For 11 crystals that contain cadmium, the effective electron mass and minimum direct gap were calculated with LDA, using GPAW. The values are given in the table below. The structures used here were obtained beforehand by relaxation with PBEsol.

```
crystal,structure,electron mass (mₑ),minimum direct gap (eV)
Be3CdF8,C2/m,0.62,5.101
SrCdS2O8,Amm2,0.53,3.245
Be3CdTe4,Cm,0.43,1.748
Zn3CdF8,C2/m,0.42,2.902
MgAl4CdO8,F-43m,0.35,3.561
CdF2,P3_121,0.33,1.959
ZnGa4CdO8,F-43m,0.21,2.001
CdSnO3,R32,0.15,0.573
MgCdSe2,P3m1,0.11,1.158
MgCd5TeSe5,Cm,0.06,0.448
Cd3Te2S,I-4m2,0.04,0.362
```

Crystals with a larger minimum direct gap mostly have a larger effective electron mass as well. This does not hold for MgAl4CdO8 and Be3CdTe4. The minimum direct gap of MgAl4CdO8 is larger (3.561 eV against 1.748 eV), but its effective electron mass is smaller (0.35 mₑ against 0.43 mₑ). For the 3 crystals that contain fluorine, the mean effective electron mass is 0.46 mₑ. For the remaining crystals it is 0.23 mₑ.